## Computed mean nearest-neighbour distance, net spin moment per atom and density in a set of crystals of space group P-4m2

Listed here are 11 crystals of space group P-4m2 together with their mean nearest-neighbour distance, net spin moment per atom and density. The values were computed with PBEsol in VASP 6.6.1.

| crystal | mean nearest-neighbour distance (Å) | net moment per atom (μB) | density (g/cm³) |
|---|---|---|---|
| Nb5VPt2 | 2.598 | 0.053 | 11.5 |
| Zr2HfVO8 | 2.028 | 0.083 | 7.1 |
| NaVCuN2 | 2.079 | 0.149 | 4.2 |
| Mg2Co3Pt3C2 | 2.116 | 0.302 | 11.1 |
| KCrCuN2 | 2.126 | 0.390 | 4.1 |
| VCoNi3Pd3 | 2.556 | 0.406 | 10.2 |
| Mn3In2Re3C2 | 2.157 | 0.642 | 12.4 |
| Mn3GaFe3P | 2.470 | 1.444 | 8.0 |
| Gd2AuSb4 | 2.942 | 1.958 | 9.2 |
| Gd2AuAs4 | 2.727 | 1.963 | 9.0 |
| Gd2AuBi4 | 3.025 | 1.966 | 11.4 |

Among these crystals the net spin moment per atom is largest for Gd2AuBi4 (1.966 μB) and smallest for Nb5VPt2 (0.053 μB). In general, the mean nearest-neighbour distance is larger where the net spin moment per atom is larger. Against the tendency, KCrCuN2 shows a larger net spin moment per atom than Nb5VPt2 (0.390 μB against 0.053 μB) together with a smaller mean nearest-neighbour distance (2.126 Å against 2.598 Å). A mean net spin moment per atom of 1.962 μB is found for the 3 crystals that contain gadolinium, and one of 0.434 μB for the others.